## Computed density, volume per atom and Fermi velocity of selected crystals of space group P-4m2 that contain phosphorus

Table contents: density, volume per atom and Fermi velocity of 6 crystals of space group P-4m2 that contain phosphorus, from PBEsol calculations performed with VASP 6.6.1.

| crystal | density (g/cm³) | volume per atom (Å³) | mean Fermi velocity (×10⁵ m/s) |
|---|---|---|---|
| AlPN2 | 3.38 | 10.557 | 8.05 |
| BSbP2 | 4.57 | 17.654 | 7.83 |
| Cu2PF | 5.47 | 13.436 | 6.65 |
| CuPTe2 | 5.88 | 24.687 | 6.05 |
| GaSbP2 | 4.34 | 24.216 | 5.52 |
| AlSbP2 | 3.58 | 24.465 | 5.16 |

The data show a general trend of volume per atom falling with increasing Fermi velocity. For BSbP2 and Cu2PF the trend does not hold: BSbP2 has the higher Fermi velocity (7.83 ×10⁵ m/s, 6.65 ×10⁵ m/s for Cu2PF), and its volume per atom of 17.654 Å³ is larger than the 13.436 Å³ of Cu2PF.